Band gap, ionisation energy and electron affinity for films that contain phosphorus

This table collects calculated band gap, ionisation energy and electron affinity for 7 films that contain phosphorus, obtained with PBE+D3(BJ) as implemented in VASP 6.6.1. With r2SCAN, the crystal structures had been relaxed prior to the calculations reported here.

```
crystal           crystal structure    film  band gap (eV)  ionisation energy (eV)  electron affinity (eV)
AlP(110)                zinc blende  13.5 Å           1.11                    5.68                     4.6
Cd2PI(11-20)                   P3m1   8.7 Å           1.35                    5.27                     3.9
CuPN2(110)                    I-42d   4.6 Å           1.42                    5.49                     4.1
Al5AsP4(100)                   Imm2   5.8 Å           0.42                    5.49                     5.1
Al5SbAs3P(11-20)                R3m   6.1 Å           0.18                    5.13                     5.0
In5Sb2P3(11-20)                 R3m   6.5 Å           0.54                    4.95                     4.4
AlInSbP(11-20)                  R3m  10.8 Å           0.85                    4.99                     4.1
```

At 1.42 eV, the band gap of CuPN2(110) is the largest in the table, while Al5SbAs3P(11-20) has the smallest, 0.18 eV. Crystals with a larger band gap mostly have a smaller electron affinity. Compared with In5Sb2P3(11-20), AlP(110) has the larger band gap (1.11 eV against 0.54 eV), but its electron affinity, 4.6 eV, is larger than the 4.4 eV of In5Sb2P3(11-20). Averaged over the 3 crystals that contain antimony, the band gap is 0.52 eV, compared with 1.07 eV for the rest.